### Results for crystals of space group I-42m: effective electron mass, lattice parameter c, volume per atom and effective hole mass

For 7 crystals of space group I-42m, the effective electron mass, lattice parameter c, volume per atom and effective hole mass were calculated with N12 using VASP, and the results are collected in the table below.

```
crystal     electron mass (mₑ)  c (Å)  volume per atom (Å³)  hole mass (mₑ)
AlCd2AuSe4               0.055  11.66                  26.1            0.16
MgCu2GeSe4               0.065  11.04                  22.4            0.19
AlCd2AgSe4               0.101  11.56                  26.3            0.35
Mg2InAgSe4               0.142  11.69                  26.6            0.38
LiAlCd2Se4               0.165  11.39                  25.6            0.39
LiCu2SbS4                0.201  10.55                  19.7            0.44
Ca2InAgSe4               0.216  12.28                  31.0            3.92
```

The lattice parameter c and the volume per atom broadly move together: crystals with a larger lattice parameter c mostly show a larger volume per atom. Compare AlCd2AuSe4 with AlCd2AgSe4: the former has the larger lattice parameter c, at 11.66 Å against 11.56 Å, but its volume per atom of 26.1 Å³ is smaller than the 26.3 Å³ of AlCd2AgSe4.

The mean volume per atom is 28.0 Å³ among the 3 crystals that contain silver and 23.4 Å³ among the rest. In terms of volume per atom, the extremes are Ca2InAgSe4 (31.0 Å³) and LiCu2SbS4 (19.7 Å³). Whether each of these crystals can be made is not something this type of calculation can establish, and some exist only on paper.